Computed with PBE+U (unnamed code): volume per atom and density for 7 crystals that contain hafnium. Mean atomic mass comes straight from the formula, not from the calculations.

| crystal | volume per atom (Å³) | mean atomic mass (u) | density (g/cm³) |
|---|---|---|---|
| HfPbO3 (cubic perovskite) | 14.46 | 86.74 | 9.96 |
| Ba2HfTiO6 (Pmm2) | 14.14 | 59.70 | 7.01 |
| ZrHfO4 (P-42_1m) | 12.96 | 55.62 | 7.12 |
| HfSnO4 (P-42_1m) | 12.75 | 60.20 | 7.84 |
| Zr2HfSiO8 (Cmm2) | 11.65 | 43.08 | 6.14 |
| ZrHfO4 (P-4m2) | 11.47 | 55.62 | 8.05 |
| HfGeO4 (P-42_1m) | 11.30 | 52.52 | 7.72 |

The volume per atom ranges from 11.30 Å³ for HfGeO4 to 14.46 Å³ for HfPbO3. The mean atomic mass and the volume per atom tend to move together: higher mean atomic mass, larger volume per atom. HfSnO4 breaks the pattern relative to Ba2HfTiO6, with a higher mean atomic mass (60.20 u vs 59.70 u) but a smaller volume per atom (12.75 Å³ vs 14.14 Å³). The 3 crystals that contain zirconium have a mean volume per atom of 12.03 Å³, the others 13.16 Å³.